Results on mean nearest-neighbour distance, energy above the bulk and layer spacing for sheets that contain sulfur

The following table gives calculated values for 9 sheets that contain sulfur. The mean nearest-neighbour distance, energy above the bulk and layer spacing were computed with SevenNet-l3i5+D3(BJ), and all runs were performed with SevenNet.

```json
[
  {"crystal": "GaIn5Se4S2", "form": "2 layers", "mean nearest-neighbour distance (Å)": 2.564, "energy above the bulk (J/m²)": 0.274, "layer spacing (Å)": 8.2556},
  {"crystal": "GaInS2", "form": "2 layers", "mean nearest-neighbour distance (Å)": 2.437, "energy above the bulk (J/m²)": 0.273, "layer spacing (Å)": 7.9106},
  {"crystal": "Ga3SeS2", "form": "2 layers", "mean nearest-neighbour distance (Å)": 2.363, "energy above the bulk (J/m²)": 0.310, "layer spacing (Å)": 7.8062},
  {"crystal": "GaBiCS", "form": "3 layers", "mean nearest-neighbour distance (Å)": 2.178, "energy above the bulk (J/m²)": 0.373, "layer spacing (Å)": 7.6875},
  {"crystal": "GaS", "form": "2 layers", "mean nearest-neighbour distance (Å)": 2.342, "energy above the bulk (J/m²)": 0.298, "layer spacing (Å)": 7.6474},
  {"crystal": "Mo2Se3S", "form": "2 layers", "mean nearest-neighbour distance (Å)": 2.473, "energy above the bulk (J/m²)": 0.475, "layer spacing (Å)": 6.4391},
  {"crystal": "Mo3Se2S4", "form": "2 layers", "mean nearest-neighbour distance (Å)": 2.435, "energy above the bulk (J/m²)": 0.536, "layer spacing (Å)": 6.1231},
  {"crystal": "MoSeS", "form": "4 layers", "mean nearest-neighbour distance (Å)": 2.450, "energy above the bulk (J/m²)": 0.555, "layer spacing (Å)": 6.1118},
  {"crystal": "ZrHf2S6", "form": "2 layers", "mean nearest-neighbour distance (Å)": 2.542, "energy above the bulk (J/m²)": 0.399, "layer spacing (Å)": 5.7963}
]
```

Where the layer spacing is larger, the energy above the bulk is usually lower. This does not hold for Mo3Se2S4 and ZrHf2S6. The layer spacing is 6.1231 Å for Mo3Se2S4 and 5.7963 Å for ZrHf2S6, while the energy above the bulk is 0.536 J/m² and 0.399 J/m², so the energy above the bulk of Mo3Se2S4 is higher. Averaged over the 3 crystals that contain molybdenum, the energy above the bulk is 0.522 J/m². For the remaining crystals the mean is 0.321 J/m².